**Point defects in crystals that contain magnesium, gap between filled and empty levels and defect formation energy from calculation**

For 7 point defects in crystals that contain magnesium, the gap between filled and empty levels and defect formation energy given below were calculated with r2SCAN using VASP.

```
crystal      crystal structure                                             defect  gap between filled and empty levels (eV)  defect formation energy (eV)
Mg3Zn2CdSe6               P3m1  Mg-on-Zn antisite (site 2 of 2), cell of 36 atoms                                      1.95                        -1.349
MgZnCd2TeS3                 Pm                Cd-on-Zn antisite, cell of 32 atoms                                      1.56                         0.402
MgCdSe2                    R3m                Cd-on-Mg antisite, cell of 28 atoms                                      1.78                         1.428
MgAg2GeTe4               I-42m                Ge-on-Mg antisite, cell of 32 atoms                                      0.00                         2.546
MgIn2S4                 spinel                        S vacancy, cell of 27 atoms                                      1.55                         3.123
MgZn6Te2Se5                R3m         Se vacancy (site 3 of 5), cell of 41 atoms                                      0.86                         4.069
Mg2Sn3O8                P6_3mc         Mg vacancy (4-fold site), cell of 25 atoms                                      0.70                         9.098
```

Of the crystals listed, the Mg vacancy in Mg2Sn3O8 has the highest defect formation energy (9.098 eV) and the Mg-on-Zn antisite in Mg3Zn2CdSe6 the lowest defect formation energy (-1.349 eV). A higher defect formation energy tends to go with a smaller gap between filled and empty levels. The Se vacancy in MgZn6Te2Se5 departs from this: its defect formation energy is higher than that of the Ge-on-Mg antisite in MgAg2GeTe4 (4.069 eV against 2.546 eV), yet its gap between filled and empty levels is larger (0.86 eV against 0.00 eV). The mean defect formation energy is 0.160 eV for the 3 crystals that contain cadmium and 4.709 eV for the remainder. The defects are neutral, and their energies refer to atoms exchanged with the pure elements.